# Computed density of states near the Fermi level and work function for films that contain molybdenum

With r2SCAN in GPAW, the density of states near the Fermi level and work function were calculated for 15 films that contain molybdenum, and the table collects the results. The calculations start from structures relaxed earlier with PBE.

```
crystal          crystal structure                     film  DOS within 0.2 eV of the Fermi level (states/eV per atom)  work function (eV)
WMo6(001)                     C2/m                   15.7 Å                                                      0.732                 3.8
W2Mo3(100)                    C2/m                   12.9 Å                                                      0.691                 4.1
TaWMo2(010)                      –    9 Å, W at the surface                                                      0.696                 4.6
MoC(11-20)                       –    7 Å, C at the surface                                                      0.428                 4.3
Mo5Ge2C3(11-20)                  –   7 Å, Ge at the surface                                                      0.608                 4.7
Ta2Mo3(001)                      –   8 Å, Ta at the surface                                                      1.078                 4.1
W4Mo(110)                     C2/m                    8.5 Å                                                      0.710                 4.4
MoP2(010)                   Cmc2_1                    5.6 Å                                                      0.493                 5.0
MoN(11-20)                       –   9 Å, Mo at the surface                                                      0.558                 4.3
Nb3Mo2C5(001)                    –  11 Å, Mo at the surface                                                      0.482                 4.3
W2MoSi6(001)                  Fmmm                   13.7 Å                                                      0.373                 4.3
MoAs(100)                     Pnma                   12.1 Å                                                      0.704                 4.8
WMo3Si8(010)                  Immm                    3.9 Å                                                      1.069                 4.5
Mo6C5(110)                    C2/m                    8.9 Å                                                      0.432                 4.0
MoB2(11-20)                   R-3m                    7.5 Å                                                      0.429                 4.8
```

Across these crystals, the work function gives no clear indication of the density of states near the Fermi level. At the extremes of work function stand MoP2(010) with 5.0 eV and WMo6(001) with 3.8 eV.